**Results for crystals that contain phosphorus: effective hole mass and band gap**

For 6 crystals that contain phosphorus, the effective hole mass and band gap were calculated with PBE+D3 using CP2K 2026.2, and the table gives the results. Before these calculations, all structures had been relaxed with PBE. No calculation enters the mean atomic mass, which the formula alone fixes.

<table>
<tr><th>crystal</th><th>mean atomic mass (u)</th><th>hole mass (mₑ)</th><th>band gap (eV)</th></tr>
<tr><td>Al4As3P (Pc)</td><td>45</td><td>0.25</td><td>1.5</td></tr>
<tr><td>Al4AsP3 (R3m)</td><td>34</td><td>0.34</td><td>1.4</td></tr>
<tr><td>B4P3N (Pmm2)</td><td>19</td><td>0.30</td><td>0.8</td></tr>
<tr><td>Al2B3PN4 (Imm2)</td><td>17</td><td>0.42</td><td>1.0</td></tr>
<tr><td>Al4B3P7 (Cm)</td><td>26</td><td>0.35</td><td>0.9</td></tr>
<tr><td>Al6GaAs6P (Imm2)</td><td>51</td><td>0.25</td><td>1.4</td></tr>
</table>

Crystals with a higher mean atomic mass mostly have a larger band gap as well. The tendency fails for B4P3N and Al2B3PN4. Although B4P3N has the higher mean atomic mass, 19 u against 17 u, its band gap of 0.8 eV is smaller than the 1.0 eV of Al2B3PN4. The 3 crystals that contain boron have a mean band gap of 0.9 eV, the others one of 1.4 eV. Of all entries, Al4As3P reaches the largest band gap (1.5 eV) and B4P3N the smallest (0.8 eV).